The 10 crystals of space group P4/mmm in the table below are compared by their volumes per atom, which were computed with VASP at the PBE level. While the other values come from the calculations, the mean atomic mass is fixed by the formula of each crystal.

```
crystal  mean atomic mass (u)  volume per atom (Å³)
GaSb4                   111.4                 29.90
Zr2Si3                   53.3                 27.54
Mg5Re                    51.3                 25.00
In2O                     81.9                 20.22
Mg2Si3N                  24.5                 19.93
Zr2C                     64.8                 16.73
Ta2NbO2                  97.4                 14.76
Rh5Ir                   117.8                 14.12
MgH                      12.7                 14.08
NiCu5                    62.7                 11.78
```

Knowing the mean atomic mass of a crystal in this table does not give a clear indication of its volume per atom. Of all the crystals in the table, GaSb4 has the largest volume per atom at 29.90 Å³, while NiCu5 has the smallest volume per atom at 11.78 Å³.